### Longitudinal speed of sound and maximum zone-centre phonon frequency without LO shift of crystals that contain palladium

Below are 8 crystals that contain palladium with their longitudinal speed of sound and maximum zone-centre phonon frequency without LO shift. All values were calculated with LDA using the unnamed plane-wave code.

```
crystal                longitudinal speed of sound (km/s)  max. phonon at Γ, no LO shift (cm⁻¹)
Cu3Au4PdSn4 (C2/m)                                  3.732                                 201.5
CePdSn (half-Heusler)                               4.165                                 148.2
YPdSn (half-Heusler)                                4.287                                 173.3
ScPdSn (half-Heusler)                               4.702                                 215.0
NiCuPdSb (Pmmm)                                     4.786                                 225.1
Na2PdC2 (P-3m1)                                     4.997                                1878.3
InNiCuPd (Pmmm)                                     5.090                                 241.6
CoNiPd2Ge4 (Pm)                                     5.216                                 288.6
```

The longitudinal speed of sound of CoNiPd2Ge4 is the highest in the table, at 5.216 km/s, and that of Cu3Au4PdSn4 the lowest, at 3.732 km/s. The maximum zone-centre phonon frequency without LO shift and the longitudinal speed of sound broadly move together: crystals with a higher maximum zone-centre phonon frequency without LO shift generally have a higher longitudinal speed of sound. Compare Cu3Au4PdSn4 with CePdSn: the maximum zone-centre phonon frequency without LO shift is 201.5 cm⁻¹ against 148.2 cm⁻¹, so higher for Cu3Au4PdSn4, while the longitudinal speed of sound of Cu3Au4PdSn4 is lower, 3.732 km/s against 4.165 km/s. Crystals that contain tin (4 in the table) average 4.221 km/s in longitudinal speed of sound, and the rest 5.022 km/s.